The table below lists the Young's modulus and formation energy of 11 crystals of space group Pmc2_1 that contain silicon, all calculated with SevenNet-0 in SevenNet 0.13.0.

```
crystal     Young's modulus (GPa)  formation energy (eV/atom)
Ni2SiGe                      98.5                      −0.396
Ni4Si3Ge                    102.3                      −0.455
VNiRu2Si2                   121.0                      −0.532
ZrWSi2                      132.5                      −0.523
HfWSi2                      136.6                      −0.503
TiNi2MoSi2                  138.8                      −0.737
TiWSi2                      143.3                      −0.552
ZrHfSi2                     156.5                      −0.890
HfVCo2Si2                   159.2                      −0.751
HfCo2MoSi2                  160.2                      −0.749
ZrTiSi2                     171.7                      −0.846
```

There is a rough trend that the formation energy is lower where the Young's modulus is higher. The trend breaks for HfWSi2 and VNiRu2Si2. HfWSi2 has a Young's modulus of 136.6 GPa and VNiRu2Si2 one of 121.0 GPa, yet the formation energy is −0.503 eV/atom for HfWSi2 and −0.532 eV/atom for VNiRu2Si2, so higher for HfWSi2. The Young's modulus shows no steady trend as we step down the group: TiWSi2 143.3 GPa, ZrWSi2 132.5 GPa, HfWSi2 136.6 GPa. Crystals that contain nickel (4 of them) have a mean Young's modulus of 115.2 GPa, compared with 151.4 GPa for the others.